### Computed elastic constant C11, elastic constant C12, elastic constant C13 and longitudinal speed of sound for crystals of four elements

Below are the elastic constant C11, elastic constant C12, elastic constant C13 and longitudinal speed of sound of 14 crystals of four elements, obtained from LDA calculations in VASP.

| crystal | C11 (GPa) | C12 (GPa) | C13 (GPa) | longitudinal speed of sound (km/s) |
|---|---|---|---|---|
| ScAl2GaO6 (R3) | 416.5 | 187 | 140.33 | 9.0 |
| Sc2Al3GaN6 (P3m1) | 513.4 | 139 | 99.70 | 9.9 |
| YScAlN3 (P3m1) | 390.9 | 139 | 107.57 | 8.7 |
| FeCoNiPt (P4mm) | 469.3 | 126 | 197.78 | 5.6 |
| NbAlPb2O6 (P4/mmm) | 369.0 | 118 | 125.58 | 6.3 |
| AlGaAu2O4 (R-3m) | 307.5 | 112 | 123.83 | 5.4 |
| BaHf2PbO6 (P4/mmm) | 375.8 | 99 | 94.52 | 5.8 |
| Y4AsPS3 (P-6m2) | 126.5 | 69 | 36.28 | 5.2 |
| Ga4Sb2AsP (I-4) | 106.5 | 48 | 48.82 | 4.7 |
| BeCdSeS (P3m1) | 100.2 | 48 | 46.94 | 4.8 |
| NaVSeS (P-6m2) | 160.8 | 47 | 39.13 | 5.7 |
| Al5SbAs2P2 (I-4m2) | 138.4 | 32 | 57.43 | 6.1 |
| AlGaIn2Sb4 (P-4m2) | 90.7 | 24 | 39.40 | 4.0 |
| Cs4WTeO6 (P3) | 43.3 | 23 | 17.72 | 2.6 |

Ordered by elastic constant C13, the crystals fall roughly into the same order of elastic constant C12. Compared with Y4AsPS3, Al5SbAs2P2 has a higher elastic constant C13 (57.43 GPa against 36.28 GPa) but a lower elastic constant C12 (32 GPa against 69 GPa), contrary to the trend. No crystal in the table exceeds FeCoNiPt in elastic constant C13, at 197.78 GPa, and none falls below Cs4WTeO6, at 17.72 GPa.